## Volume per atom, density of states at the Fermi level and formation energy across crystals that contain hafnium

The table lists the volume per atom, density of states at the Fermi level and formation energy of 10 crystals that contain hafnium, which we calculate with PBEsol in VASP.

```
crystal              volume per atom (Å³)  DOS at the Fermi level (states/eV per atom)  formation energy (eV/atom)
ScZr3HfAlN2 (P3m1)                   16.8                                          0.7                      −1.096
HfCo2 (cubic Laves)                  12.9                                          1.4                      −0.413
HfVCoSi2 (I-4m2)                     14.1                                          0.6                      −0.560
Zr3HfAlInN2 (P3m1)                   16.4                                          0.4                      −1.226
HfNbPb2O6 (P4/mmm)                   13.5                                          0.4                      −2.350
HfSi (Pnma)                          16.7                                          0.2                      −0.903
YZr3HfAlN2 (P3m1)                    17.4                                          0.6                      −1.058
HfCoNiSi2 (I-4m2)                    13.1                                          0.7                      −0.814
HfV2 (cubic Laves)                   15.7                                          2.1                       0.028
ZrHfN (Pmn2_1)                       15.4                                          0.5                      −1.408
```

The density of states at the Fermi level ranges from 0.2 states/eV per atom for HfSi to 2.1 states/eV per atom for HfV2. The formation energy mostly increases along with the density of states at the Fermi level: a higher density of states at the Fermi level usually comes with a higher formation energy. Compared with HfSi, ZrHfN has a higher density of states at the Fermi level (0.5 states/eV per atom against 0.2 states/eV per atom) but a lower formation energy (−1.408 eV/atom against −0.903 eV/atom), contrary to the trend. ScZr3HfAlN2 and HfVCoSi2 form a further counterexample. Although ScZr3HfAlN2 has the higher density of states at the Fermi level (0.7 states/eV per atom versus 0.6 states/eV per atom), it has a lower formation energy, with −1.096 eV/atom against −0.560 eV/atom for HfVCoSi2.

Calculations of this kind do not show whether all of these crystals can be made, and some of them exist only on paper.